Here is what I got for 14 aluminium vacancies in crystals that contain oxygen. The table lists their maximum shift of a host atom and outward shift of the neighbours, all calculated with SevenNet-l3i5 in SevenNet.

```
crystal     crystal structure                                                               defect  max. shift of a host atom (Å)  mean outward shift of neighbours (Å)
Al2SiO5                  Pnma                           Al vacancy (4-fold site), cell of 31 atoms                           0.18                                   0.1
LaAlO3                   R-3c                                         Al vacancy, cell of 39 atoms                           0.16                                   0.1
Al4SiO8                  C2/m                           Al vacancy (4-fold site), cell of 25 atoms                           0.18                                   0.1
TaAlO4                   C2/m                                         Al vacancy, cell of 35 atoms                           0.24                                   0.1
Al2O3                    R-3c                                         Al vacancy, cell of 39 atoms                           0.19                                   0.1
Al3GaO6                    R3                           Al vacancy (site 1 of 3), cell of 39 atoms                           0.17                                   0.1
Al4SnO8                  C2/m                           Al vacancy (4-fold site), cell of 38 atoms                           0.26                                   0.2
Al2Ga2SiO8               C2/m                                         Al vacancy, cell of 25 atoms                           0.23                                   0.2
MgZnAl4O8               F-43m                                         Al vacancy, cell of 27 atoms                           0.25                                   0.2
AlIn3O6                    R3                                         Al vacancy, cell of 39 atoms                           0.23                                   0.2
Sc2AlGaO6                  R3                                         Al vacancy, cell of 39 atoms                           0.25                                   0.2
AlInO3                    R32                                         Al vacancy, cell of 39 atoms                           0.28                                   0.2
NbAlO4                   Cmmm  Al vacancy, +2% biaxial strain in the (001) plane, cell of 23 atoms                           0.43                                   0.3
Al2GaInO6                  Cm                           Al vacancy (6-fold site), cell of 29 atoms                           0.51                                   0.3
```

Crystals with a larger maximum shift of a host atom mostly have a larger outward shift of the neighbours as well, though not in every case. I'd point to the Al vacancy in TaAlO4 and the Al vacancy in Al2Ga2SiO8 as one exception. The maximum shift of a host atom is 0.24 Å for the Al vacancy in TaAlO4 and 0.23 Å for the Al vacancy in Al2Ga2SiO8, while the outward shift of the neighbours is 0.1 Å for the Al vacancy in TaAlO4 and 0.2 Å for the Al vacancy in Al2Ga2SiO8, so the outward shift of the neighbours of the Al vacancy in TaAlO4 is smaller despite its larger maximum shift of a host atom.